### The density and maximum zone-centre phonon frequency without LO shift of crystals that contain beryllium as calculated

The table below lists the density and maximum zone-centre phonon frequency without LO shift of 9 crystals that contain beryllium, as I calculated them with PET-OMat-S in UPET.

| crystal | density (g/cm³) | max. phonon at Γ, no LO shift (cm⁻¹) |
|---|---|---|
| BeHg2Te3 (Imm2) | 7.0 | 425.1 |
| Be3BiP (Pmm2) | 5.4 | 474.7 |
| Be3GeC2 (P6_3/mmc) | 3.8 | 806.5 |
| Be4CdSe5 (I-4m2) | 4.6 | 567.7 |
| Pr3BePTe4 (P-43m) | 5.3 | 505.2 |
| Mg2BeCd2Te5 (R3m) | 4.7 | 450.2 |
| La2BeSb2Te (P-6m2) | 4.7 | 727.5 |
| La2BeSb2S (P-6m2) | 4.5 | 739.7 |
| ZnBe2Al2Pd (Pm) | 4.7 | 568.6 |

I find that a higher density usually goes with a lower maximum zone-centre phonon frequency without LO shift here. The tendency does not hold for Pr3BePTe4 and Mg2BeCd2Te5. The density of Pr3BePTe4 is higher (5.3 g/cm³ against 4.7 g/cm³), but its maximum zone-centre phonon frequency without LO shift (505.2 cm⁻¹) is higher than that of Mg2BeCd2Te5 (450.2 cm⁻¹). In this table the highest density belongs to BeHg2Te3, with 7.0 g/cm³, and the lowest density to Be3GeC2, with 3.8 g/cm³. The 4 crystals that contain tellurium have a mean density of 5.4 g/cm³, the others one of 4.6 g/cm³.